Calculated band gap and electron affinity of films that contain germanium

Each row gives the calculated band gap and electron affinity of one of 11 films that contain germanium (PBEsol, CP2K). Each structure was first relaxed with PBE.

\begin{tabular}{lrrrr}
\hline
crystal & crystal structure & film & band gap (eV) & electron affinity (eV) \\
\hline
Sc2GeTe3Se(010) & Imm2 & 8.8 Å & 0.5 & 4.019 \\
GePb3C2(11-20) & P3m1 & 4.0 Å & 0.5 & 4.152 \\
Si4GeC3(010) & Cm & 6.4 Å & 0.6 & 4.373 \\
ZnGeN2(11-20) & R3m & 6.4 Å & 0.7 & 4.971 \\
Sc2GeTe4(100) & I-4m2 & 5.9 Å & 0.8 & 4.370 \\
Si4GeSn(100) & Imm2 & 8.1 Å, H-capped & 0.9 & 3.592 \\
Si2GeN4(010) & P2\_1/m & 7.5 Å & 0.9 & 5.107 \\
HfGeO4(010) & Cmmm & 13.4 Å & 1.2 & 6.275 \\
Si2Ge3Sn(11-20) & P3m1 & 6.1 Å, H-capped & 1.3 & 3.078 \\
Ge3Sn(11-20) & R3m & 4.2 Å, H-capped & 1.5 & 3.402 \\
SiGeO4(010) & Cc & 4.4 Å & 4.0 & 4.287 \\
\hline
\end{tabular}

No clear link between band gap and electron affinity appears in these values.